This entry collects calculated values of the Poisson's ratio, Debye temperature and elastic constant C44 for 8 crystals that contain carbon. All calculations were carried out in SevenNet at the SevenNet-0 level.

| crystal | Poisson's ratio | elastic Debye temperature (K) | C44 (GPa) |
|---|---|---|---|
| RbHgCO3F (P-6m2) | 0.3642 | 219.36 | 13 |
| HfSi2C3 (P3m1) | 0.3669 | 444.70 | 26 |
| CdSiCS (P3m1) | 0.3198 | 429.55 | 37 |
| TiMoC (P3m1) | 0.3044 | 523.27 | 82 |
| Ta2NbCN2 (P3m1) | 0.3003 | 485.86 | 98 |
| TiNb3CN3 (R3m) | 0.3608 | 524.07 | 116 |
| Zr4HfP3C2 (R-3m) | 0.2705 | 454.28 | 116 |
| Hf4WC5 (R-3m) | 0.3026 | 442.20 | 159 |

The elastic constant C44 and the Poisson's ratio tend to move in opposite directions: where the elastic constant C44 is higher, the Poisson's ratio is mostly lower. The tendency does not hold for TiNb3CN3 and TiMoC. With an elastic constant C44 of 116 GPa, TiNb3CN3 exceeds TiMoC (82 GPa) in this respect, but its Poisson's ratio of 0.3608 is higher than that of TiMoC, which is 0.3044.